## Computed effective electron mass and band gap of crystals that contain oxygen

This table collects effective electron mass and band gap for 13 crystals that contain oxygen, each calculated with r2SCAN in GPAW.

```
crystal,electron mass (mₑ),band gap (eV)
SrCaSn2O6 (Fm-3m),0.24,2.5
Mg2ZnCdO4 (Pm),0.27,1.6
AlInO3 (P6_3/mmc),0.29,3.0
Mg2ScNbO6 (P4/mmm),0.35,1.8
HfSi2SnO8 (Immm),0.37,3.5
MgZrCdGeO6 (R3),0.38,3.7
Si2CO6 (C222),0.54,6.7
ScInSi2O7 (C2),0.56,4.3
Ta2O5 (Pmm2),0.59,2.5
NbVO5 (C2/m),0.68,1.4
TiO2 (Pbca),1.36,2.7
TiRuO3 (R3c),1.43,0.6
Sr2TaInO6 (Fm-3m),1.82,4.9
```

The largest band gap in the table belongs to Si2CO6, at 6.7 eV, and the smallest to TiRuO3, at 0.6 eV. Sorting the table by effective electron mass leaves the band gap without any clear pattern. A mean band gap of 4.8 eV holds for the 3 crystals that contain silicon, against 2.5 eV for the rest.